Calculated distance to the site's neighbours and change in volume per atom for indium-doped crystals

The table lists the distance to the site's neighbours and change in volume per atom of 7 indium-doped crystals, as calculated with GFN1-xTB in tblite.

| crystal | crystal structure | defect | mean distance to neighbours (Å) | change in volume (%) |
|---|---|---|---|---|
| Si3Ge | Pmm2 | In-doped, +1% biaxial strain in the (100) plane, cell of 32 atoms | 2.65 | 0.602 |
| SiGe3 | C2/m | In-doped, +1% biaxial strain in the (11-20) plane, cell of 32 atoms | 2.66 | 0.267 |
| Al4AsP3 | R3m | In-doped, cell of 32 atoms | 2.61 | 1.371 |
| Ga4As3P | P3m1 | In-doped, cell of 32 atoms | 2.62 | 0.124 |
| GeSn | Imm2 | In-doped, cell of 30 atoms | 2.70 | -2.316 |
| Si5Sn | P2/m | In-doped, cell of 24 atoms | 2.71 | -0.918 |
| Ge7Sn | P3m1 | In-doped, cell of 32 atoms | 2.67 | -1.076 |

- Where the change in volume per atom is larger, the distance to the site's neighbours is usually smaller.
- This does not hold for In-doped Si3Ge and In-doped Ga4As3P. The change in volume per atom of In-doped Si3Ge is larger, 0.602 % against 0.124 %, while its distance to the site's neighbours is larger, 2.65 Å against 2.62 Å.
- The 3 crystals that contain tin have a mean change in volume per atom of -1.437 %, the others one of 0.591 %.